The table lists the volume per atom and band gap of 8 crystals of space group P312, calculated with r2SCAN in the unnamed plane-wave code.

```
crystal    volume per atom (Å³)  band gap (eV)
Ag5SnPbO6                  14.7           0.00
CuAuSn2                    20.8           0.00
ZrMoN2                     11.1           0.00
TiMoN2                      9.8           0.00
HfMoN2                     10.9           0.00
KMnAgCl6                   28.0           0.58
KLiMnCl6                   26.2           1.70
GeSn3O8                    22.2           2.85
```

- Crystals with a larger volume per atom mostly have a larger band gap as well.
- The tendency fails for KMnAgCl6 and GeSn3O8. Although KMnAgCl6 has the larger volume per atom, 28.0 Å³ against 22.2 Å³, its band gap of 0.58 eV is smaller than the 2.85 eV of GeSn3O8.
- Replacing one element by the next heavier one in its group does not shift the volume per atom steadily: TiMoN2 9.8 Å³, ZrMoN2 11.1 Å³, HfMoN2 10.9 Å³.
- The volume per atom ranges from 9.8 Å³ for TiMoN2 to 28.0 Å³ for KMnAgCl6.